This page collects calculated Debye temperatures for 6 crystals that contain platinum. The calculations used PBE+D3(BJ) in VASP. Mean atomic masses were not calculated. They were taken from the formulas.

```
crystal	structure	mean atomic mass (u)	elastic Debye temperature (K)
PtSe2	CdI2 type	117.7	258.44
PtTe2	CdI2 type	150.1	230.71
PtTeSe	P3m1	133.9	240.06
PtSe2	Pa-3	117.7	237.54
PtPb2	I4/mmm	203.2	105.45
PtAs2	Pa-3	115.0	368.13
```

Of all entries, PtAs2 has the highest Debye temperature, 368.13 K. PtPb2 has the lowest one, 105.45 K. Crystals with a higher mean atomic mass mostly have a lower Debye temperature. PtTeSe breaks the pattern when set beside PtSe2 (Pa-3). Its mean atomic mass is higher (133.9 u against 117.7 u). Its Debye temperature, however, is higher (240.06 K against 237.54 K).